Calculated density, elastic constant C13 and elastic constant C33 of crystals of three elements

This table holds calculated density, elastic constant C13 and elastic constant C33 for 7 crystals of three elements. The calculations were done in SevenNet at the SevenNet-l3i5 level.

| crystal | structure | density (g/cm³) | C13 (GPa) | C33 (GPa) |
|---|---|---|---|---|
| MgHgO2 | P3m1 | 7.0 | 69.5 | 180.3 |
| ZrMoSe8 | P422 | 5.7 | 13.9 | 75.5 |
| Au2BC2 | I4/mmm | 10.1 | 29.4 | 40.6 |
| CaMg2Bi2 | P-3m1 | 5.5 | 25.6 | 55.7 |
| Hf2VC3 | P-3m1 | 10.8 | 151.8 | 437.8 |
| MnFeNi6 | P4/mmm | 8.7 | 145.5 | 228.9 |
| Hf2VRe3 | P6_3/mmc | 15.6 | 213.8 | 258.3 |

If one sorts the crystals by density, the elastic constant C13 mostly increases along with it: a higher density tends to come with a higher elastic constant C13. The tendency does not hold for ZrMoSe8 and CaMg2Bi2. With 5.7 g/cm³ against 5.5 g/cm³, ZrMoSe8 has the higher density, but with 13.9 GPa against 25.6 GPa, its elastic constant C13 is lower.